What you see in the table are the density and lattice parameter a of 15 crystals of space group R-3 that contain oxygen, calculated with PBE using the unnamed code. The mean atomic mass is not a calculated result. It follows directly from the formula. Whether all of these crystals can be made is not something these calculations show. Some exist only on paper.

```
crystal    density (g/cm³)  mean atomic mass (u)  a (Å)
Ga2O3                  5.9                 37.49  5.093
ZnFeC2O6               4.1                 24.12  4.720
AlGaO3                 5.1                 28.94  4.929
Ba2InSbO6              6.8                 60.72  5.936
HfPdO3                 8.6                 66.58  5.490
La2AlFeO6              6.4                 45.66  5.537
MnNiO3                 5.7                 32.33  4.909
CoSnO3                 6.4                 45.13  5.348
CrFeO3                 5.2                 31.17  5.028
Ga3InO6                6.4                 42.00  5.187
CuSnO3                 6.5                 46.05  5.359
IrMo3O8                8.1                 50.67  7.055
MgMnO3                 4.3                 25.45  4.982
AgSbO3                 6.4                 55.53  5.423
CaSnO3                 5.0                 41.36  5.563
```

The lattice parameter a spans from 4.720 Å for ZnFeC2O6 up to 7.055 Å for IrMo3O8. As a rough pattern, crystals with a larger lattice parameter a also tend to have a higher mean atomic mass, though not every pair follows it.

Not every pair fits. For CaSnO3 the lattice parameter a is 5.563 Å and for CuSnO3 it is 5.359 Å, so CaSnO3 is ahead there. Its mean atomic mass, however, is lower: 41.36 u for CaSnO3, 46.05 u for CuSnO3. The same thing happens with IrMo3O8 and HfPdO3. IrMo3O8 has a larger lattice parameter a than HfPdO3 (7.055 Å versus 5.490 Å), and still its mean atomic mass is lower, 50.67 u compared with 66.58 u. HfPdO3 and La2AlFeO6 have nearly the same lattice parameter a, 5.490 Å and 5.537 Å, but their mean atomic mass differs clearly: 66.58 u against 45.66 u.